# Films that contain tellurium: electron affinity, band gap and surface energy

The numbers below are calculated, not measured. They give electron affinity, band gap and surface energy for 11 films that contain tellurium, from PBE runs in Quantum ESPRESSO.

```
crystal             crystal structure    film  electron affinity (eV)  band gap (eV)  surface energy (J/m²)
Zn4CdTeS4(010)                    R3m   4.0 Å                     3.4            2.5                    0.2
Cd3TeS2(11-20)                  P-3m1   8.0 Å                     4.7            0.3                    0.3
ZnTe(110)                 zinc blende   4.4 Å                     3.1            2.3                    0.2
CdSnTe3(11-20)                    R3m   8.8 Å                     4.0            0.7                    0.0
ZnCdTeSe(11-20)                   R3m   6.6 Å                     3.9            1.5                    0.3
PbTe(110)                   rock salt  13.9 Å                     3.9            0.9                    0.3
InSbTe3(010)                       Cc  16.3 Å                     4.6            0.7                    0.1
Mg2Zn2HgTe5(11-20)                R3m   9.0 Å                     3.8            1.5                    0.2
Cd4HgTe5(100)                    Imm2   4.7 Å                     3.6            1.7                    0.1
KInTe2(101)                    I4/mcm   5.7 Å                     2.7            1.8                    0.1
MgZn3Te2S2(11-20)                P3m1   4.2 Å                     3.0            2.8                    0.2
```

If you sort by electron affinity, the band gap mostly drops as you go. A larger electron affinity tends to mean a smaller band gap. Zn4CdTeS4(010) and KInTe2(101) go against this. Zn4CdTeS4(010) has the larger electron affinity of the two (3.4 eV against 2.7 eV), but its band gap is larger: 2.5 eV against 1.8 eV. Cd3TeS2(11-20) has the smallest band gap here, 0.3 eV. At the other end is MgZn3Te2S2(11-20), with 2.8 eV.